For 13 crystals that contain bismuth, the effective electron mass, volume per atom and band gap were calculated with r2SCAN in the unnamed code. The results are listed in the table below.

| crystal | electron mass (mₑ) | volume per atom (Å³) | band gap (eV) |
|---|---|---|---|
| ScAl2BiO6 (R32) | 0.5 | 10.1 | 2.962 |
| LiGe2BiO6 (P4/mmm) | 0.2 | 10.5 | 1.679 |
| Al4Bi2O9 (Pbam) | 0.6 | 11.9 | 3.319 |
| GaBiTeO6 (P312) | 0.5 | 12.8 | 2.838 |
| NbBiO4 (I4_1/a) | 1.0 | 13.4 | 3.237 |
| CaBi2O6 (Pmn2_1) | 0.9 | 14.4 | 0.721 |
| Ag2BiO3 (Pnn2) | 1.8 | 15.2 | 0.973 |
| V4Fe4Bi3Sb (P-43m) | 0.6 | 16.7 | 0.586 |
| InBiF4 (Cmmm) | 0.7 | 21.4 | 1.548 |
| LaMnBiO (P4/nmm) | 2.2 | 22.5 | 0.645 |
| Bi4I3BrO4 (Pm) | 0.7 | 25.5 | 2.309 |
| Al2In2BiP3 (Amm2) | 0.1 | 25.6 | 0.439 |
| BiSbSe4 (Cmcm) | 1.0 | 35.0 | 0.523 |

- In most of the table, where the volume per atom is larger, the band gap is smaller.
- Compare Bi4I3BrO4 (volume per atom 25.5 Å³, band gap 2.309 eV) with CaBi2O6 (volume per atom 14.4 Å³, band gap 0.721 eV). The volume per atom is larger for Bi4I3BrO4, but the band gap is larger, contrary to the tendency.
- Similar volumes per atom do not imply similar band gaps. Bi4I3BrO4 has a volume per atom of 25.5 Å³ and Al2In2BiP3 one of 25.6 Å³, yet their band gaps are 2.309 eV and 0.439 eV.